Table of density, maximum zone-centre phonon frequency without LO shift and minimum optical phonon frequency for crystals of space group P-4m2

The table below lists the density, maximum zone-centre phonon frequency without LO shift and minimum optical phonon frequency of 9 crystals of space group P-4m2, all calculated with CHGNet 0.3.0 in the chgnet package.

```
crystal    density (g/cm³)  max. phonon at Γ, no LO shift (cm⁻¹)  min. optical phonon at Γ (cm⁻¹)
GaAl3N4                3.9                                   729                              155
HfVO4                  7.4                                   637                             -164
GaInSb2                5.3                                   136                               38
Li2ZnCdP2              4.0                                   305                               57
Hf3NbO8                9.3                                   628                              -42
InAlSb2                4.8                                   214                               22
CdZnS2                 4.4                                   264                               56
ZnCdTe2                5.5                                   127                               25
HfTi2WO8               6.3                                   527                             -193
```

The highest density belongs to Hf3NbO8 (9.3 g/cm³), the lowest density to GaAl3N4 (3.9 g/cm³). Crystals with a higher minimum optical phonon frequency tend to have a lower density, though this is not a strict rule.

The tendency does not hold for Hf3NbO8 and HfTi2WO8. The minimum optical phonon frequency of Hf3NbO8 is higher, -42 cm⁻¹ compared with -193 cm⁻¹, but its density, 9.3 g/cm³, is higher than that of HfTi2WO8, 6.3 g/cm³. If we split the table into the 3 crystals that contain oxygen and the rest, the mean density comes out at 7.7 g/cm³ and 4.7 g/cm³ respectively.

The table lists negative numbers for imaginary phonon frequencies, following the usual convention. A structure with such a frequency is not stable in this form.